Summary of change in volume per atom and distance to the site's neighbours in point defects in crystals that contain yttrium

For 19 point defects in crystals that contain yttrium, change in volume per atom and distance to the site's neighbours were calculated with PBE in GPAW and are tabulated below.

| crystal | crystal structure | defect | change in volume (%) | mean distance to neighbours (Å) |
|---|---|---|---|---|
| Y2MgGe2 | P4/mbm | Lu-doped, cell of 30 atoms | -0.46 | 3.3632 |
| LiYGa4 | P-6m2 | 16.7% Hf | -1.15 | 3.1109 |
| Li6LaYBi4 | P2/m | Se-doped, cell of 24 atoms | -2.65 | 3.0975 |
| YFe2 | cubic Laves | Lu-doped, cell of 24 atoms | -0.57 | 3.0292 |
| Y4Sb2S3 | P-6m2 | 25% Ge | -1.01 | 3.0055 |
| LuYBiAs | R3m | 25% S | -4.15 | 2.9876 |
| KYS2 | R-3m | 12.5% As | 2.08 | 2.8963 |
| YNb6Sn6 | P6/mmm | 16.7% Al | -1.19 | 2.8855 |
| YAl2Ge2 | P-3m1 | Bi-doped, cell of 30 atoms | 2.89 | 2.8138 |
| Na3CaYSe4 | P-43m | Lu-doped, cell of 36 atoms | -0.52 | 2.7433 |
| YPtSb | half-Heusler | 25% V | -3.61 | 2.6747 |
| CsY2AsC | P4mm | 25% Ca, +1% biaxial strain in the (001) plane | 0.00 | 2.5779 |
| YAlO3 | R-3c | 25% Ba | 4.62 | 2.5654 |
| LiYS2 | R-3m | 25% Ti | -5.03 | 2.5652 |
| YC2 | Immm | Hf-doped, +1% biaxial strain in the (100) plane, cell of 24 atoms | -1.75 | 2.5307 |
| YNi2Si2 | I4/mmm | 10% Cu | 0.49 | 2.3639 |
| YSc2InN4 | I-4m2 | Sn-doped, cell of 32 atoms | 0.30 | 2.3458 |
| Y2SiGeO7 | Cm | Cl-doped, cell of 33 atoms | 2.54 | 2.1035 |
| YMn2O4 | C2/c | 25% Fe | -1.34 | 2.0174 |

Lu-doped Y2MgGe2 shows the largest distance to the site's neighbours here (3.3632 Å), while YMn2O4 with 25% Fe shows the smallest (2.0174 Å). Sorting by the distance to the site's neighbours gives no clear trend in the change in volume per atom. Although YAlO3 with 25% Ba and Hf-doped YC2 nearly match in distance to the site's neighbours (2.5654 Å against 2.5307 Å), their changes in volume per atom are clearly apart, 4.62 % against -1.75 %. Mean distance to the site's neighbours: 2.2288 Å for the 3 crystals that contain oxygen, 2.8119 Å for the others.